Results for sheets that contain selenium: band gap, mean nearest-neighbour distance and interlayer binding energy

Below are 11 sheets that contain selenium with their band gap, mean nearest-neighbour distance and interlayer binding energy. All values come from LDA calculations run in GPAW 26.7.0.

| crystal | form | band gap (eV) | mean nearest-neighbour distance (Å) | binding energy of the two layers (J/m²) |
|---|---|---|---|---|
| TiSe2 | turned 180°, Se over Se | 0.0 | 2.51 | 0.147 |
| GeSeS | turned 180°, S over Se | 0.0 | 2.45 | 0.084 |
| BiAsTeSe2 | turned 180°, Te over Se | 0.4 | 2.80 | 0.119 |
| HfSeS | parallel, S over S | 0.4 | 2.55 | 0.206 |
| GeSe | turned 180°, Ge over Ge | 0.7 | 2.52 | 0.238 |
| GaInSe2 | turned 180°, Se over In | 1.1 | 2.53 | 0.154 |
| WSeS | turned 180°, S over Se | 1.2 | 2.43 | 0.087 |
| In2SeS | parallel, S over In | 1.2 | 2.55 | 0.165 |
| WSe2 | turned 180°, Se over a hollow | 1.4 | 2.51 | 0.152 |
| MoSe2 | parallel, Se over Se | 1.4 | 2.50 | 0.084 |
| Ga2SeS | parallel, S over Se | 1.9 | 2.38 | 0.063 |

GeSe has the highest interlayer binding energy, at 0.238 J/m². Ga2SeS has the lowest, at 0.063 J/m². The interlayer binding energy and the mean nearest-neighbour distance tend to rise together: where the interlayer binding energy is higher, the mean nearest-neighbour distance is usually larger. The tendency does not hold for GeSe and BiAsTeSe2. With an interlayer binding energy of 0.238 J/m² against 0.119 J/m², GeSe still has a mean nearest-neighbour distance of 2.52 Å, which is smaller than the 2.80 Å of BiAsTeSe2.